Volume per atom, density of states near the Fermi level and formation energy for a set of crystals of three elements

Here are 8 crystals of three elements with their volume per atom, density of states near the Fermi level and formation energy. None of these numbers were measured. They come from PBE calculations run in VASP.

| crystal | volume per atom (Å³) | DOS within 0.2 eV of the Fermi level (states/eV per atom) | formation energy (eV/atom) |
|---|---|---|---|
| VMoO5 (I4mm) | 16.69 | 0.30 | −2.0458 |
| Hf4CN3 (Cmmm) | 11.89 | 0.27 | −1.6149 |
| TaNbP2 (C2/m) | 16.61 | 0.62 | −0.5747 |
| Zn4GaNi5 (P4/m) | 12.18 | 0.53 | −0.2749 |
| AlCoMo (P31m) | 13.69 | 0.86 | −0.0329 |
| Cu2SbBr (R-3m) | 19.94 | 0.35 | −0.0037 |
| Zr3Zn4W3 (Amm2) | 17.18 | 1.00 | 0.1417 |
| TaNb3Bi4 (Pmm2) | 23.27 | 0.31 | 0.3650 |

- TaNb3Bi4 has the largest volume per atom in the table, at 23.27 Å³. Hf4CN3 has the smallest, at 11.89 Å³.
- Crystals with a higher formation energy mostly have a larger volume per atom as well. The rule is not strict, though.
- The tendency does not hold for Zn4GaNi5 and VMoO5. With −0.2749 eV/atom against −2.0458 eV/atom, Zn4GaNi5 has the higher formation energy, but with 12.18 Å³ against 16.69 Å³, its volume per atom is smaller.